Calculated volume per atom, maximum atomic spin moment and formation energy, crystals of space group P6/mmm

For 14 crystals of space group P6/mmm, the volume per atom, maximum atomic spin moment and formation energy were calculated with PBE using VASP 6.6.1. The results are tabulated below.

\begin{tabular}{lrrr}
\hline
crystal & volume per atom (Å³) & max. spin moment of an atom (μB) & formation energy (eV/atom) \\
\hline
Hf6TaCo3C8 & 10.93 & 0.94 & -0.030 \\
Ta7Fe3B8 & 10.96 & 1.76 & -0.707 \\
CaCo6B4 & 11.34 & 0.13 & -0.162 \\
Lu3Ni11C4 & 11.41 & 0.00 & -0.164 \\
Hf7Fe3B2C6 & 11.41 & 1.77 & -0.210 \\
Lu5Ni19B6 & 11.82 & 0.00 & -0.512 \\
YFeCo3B & 12.49 & 2.63 & -0.326 \\
SrZrNi10 & 13.62 & 0.36 & -0.134 \\
Y3Co13Si2 & 13.76 & 1.61 & -0.267 \\
TiCr6Ge6 & 13.84 & 0.00 & -0.123 \\
HfCr6Ge6 & 14.03 & 0.00 & -0.164 \\
YAl3Fe2 & 16.29 & 1.60 & -0.350 \\
LaMn3Ga2 & 17.41 & 3.10 & -0.159 \\
LaYRu6Sn4 & 20.09 & 0.37 & -0.116 \\
\hline
\end{tabular}

The volume per atom ranged from 10.93 Å³ for Hf6TaCo3C8 up to 20.09 Å³ for LaYRu6Sn4. In this table, knowing the formation energy of a crystal said little about its volume per atom. The 5 crystals that contain boron had a mean volume per atom of 11.60 Å³. The others had a mean of 14.60 Å³.

Whether every one of these crystals can actually be made was not settled by the calculations, and some are known only on paper.